This section turns to 7 crystals that contain iridium, whose density, mean nearest-neighbour distance and density of states near the Fermi level were computed with revPBE as implemented in VASP 6.6.1 and are listed in the table that follows. The mean atomic mass requires no calculation, since it is fixed by the chemical formula alone.

| crystal | structure | density (g/cm³) | mean atomic mass (u) | mean nearest-neighbour distance (Å) | DOS within 0.2 eV of the Fermi level (states/eV per atom) |
|---|---|---|---|---|---|
| NbIr | P4/mmm | 14.490 | 143 | 2.83 | 0.8 |
| Al2CoIr | I4/mmm | 9.763 | 76 | 2.56 | 0.4 |
| TaCo2Ir | P4/mmm | 15.319 | 123 | 2.66 | 0.8 |
| AgIr | WC type | 15.393 | 150 | 2.76 | 1.2 |
| VIr | P4/mmm | 14.343 | 122 | 2.69 | 1.1 |
| Ni3IrSi2Ge2 | Pm | 8.547 | 71 | 2.36 | 0.3 |
| IrMoSi | half-Heusler | 10.385 | 105 | 2.54 | 0.8 |

In most cases, a crystal whose density is higher than that of another also has the higher density of states near the Fermi level of the two, though some pairs depart from this pattern. An exception can be seen in TaCo2Ir compared with VIr, since TaCo2Ir has a higher density (15.319 g/cm³ as opposed to 14.343 g/cm³) but a lower density of states near the Fermi level (0.8 states/eV per atom as opposed to 1.1 states/eV per atom). A close match in density does not guarantee a similar density of states near the Fermi level: TaCo2Ir and AgIr, with 15.319 g/cm³ and 15.393 g/cm³, have a density of states near the Fermi level of 0.8 states/eV per atom and 1.2 states/eV per atom respectively.